### Effective electron mass and minimum direct gap of crystals that contain sulfur

The effective electron mass and minimum direct gap of 8 crystals that contain sulfur are collected here. Each value is the result of a calculation with RPBE in VASP. Relaxation of the structures was done earlier, using PBE.

\begin{tabular}{lrr}
\hline
crystal & electron mass (mₑ) & minimum direct gap (eV) \\
\hline
Ta2S5 (Pmmn) & 1.037 & 1.148 \\
Na2Bi2TeS3 (Cm) & 0.226 & 1.353 \\
Cd2SeS (Cm) & 0.103 & 0.911 \\
AlGaIn2S6 (R3) & 0.099 & 0.909 \\
Li2Be2GeS (P4mm) & 0.567 & 0.899 \\
Ta2S5 (Pbam) & 0.396 & 0.600 \\
AlGaS3 (R3c) & 0.165 & 1.609 \\
ZnSiS3 (R3c) & 0.164 & 0.500 \\
\hline
\end{tabular}

The effective electron mass ranges from 0.099 mₑ for AlGaIn2S6 to 1.037 mₑ for Ta2S5 (Pmmn). The minimum direct gap does not follow the effective electron mass in any consistent way here. Compare AlGaS3 and ZnSiS3. Their effective electron masses nearly match at 0.165 mₑ and 0.164 mₑ, while their minimum direct gaps are 1.609 eV and 0.500 eV. These are calculated crystals, and the calculations do not show that all of them can be made. Some have never existed outside of paper.